## Outward shift of the neighbours and maximum gap near the Fermi level of point defects in crystals that contain germanium

Here 7 point defects in crystals that contain germanium appear with their outward shift of the neighbours and maximum gap near the Fermi level, each computed with rev-vdW-DF2 using VASP.

```
crystal    crystal structure                                                defect  mean outward shift of neighbours (Å)  max. gap near the Fermi level (eV)
Ge4TeSe2S                 Pm                    Te-on-S antisite, cell of 32 atoms                                   0.3                                0.44
GeO                   P4/nmm                          Ge vacancy, cell of 31 atoms                                   0.2                                1.34
Ge3SnS4                   Pm     Sn-on-Ge antisite (site 3 of 3), cell of 32 atoms                                   0.1                                0.85
GeSnO2                P4/nmm                   Sn-on-Ge antisite, cell of 32 atoms                                   0.1                                0.72
GeSe                     R3m                          Ge vacancy, cell of 31 atoms                                   0.0                                0.42
Ge2Sb2Te5              P-3m1  Te vacancy (next to 3 Ge and 3 Sb), cell of 35 atoms                                  −0.1                                0.32
Sc2Ge2Te5              P-3m1    Ge-on-Te antisite (next to 6 Ge), cell of 36 atoms                                  −0.3                                0.40
```

The table shows a tendency for the maximum gap near the Fermi level to increase with the outward shift of the neighbours. Compare the Te-on-S antisite in Ge4TeSe2S with the Sn-on-Ge antisite in Ge3SnS4: the Te-on-S antisite in Ge4TeSe2S has the larger outward shift of the neighbours (0.3 Å versus 0.1 Å) but the smaller maximum gap near the Fermi level (0.44 eV versus 0.85 eV). We split the table: the 3 crystals that contain tellurium average 0.39 eV in maximum gap near the Fermi level, the others 0.83 eV.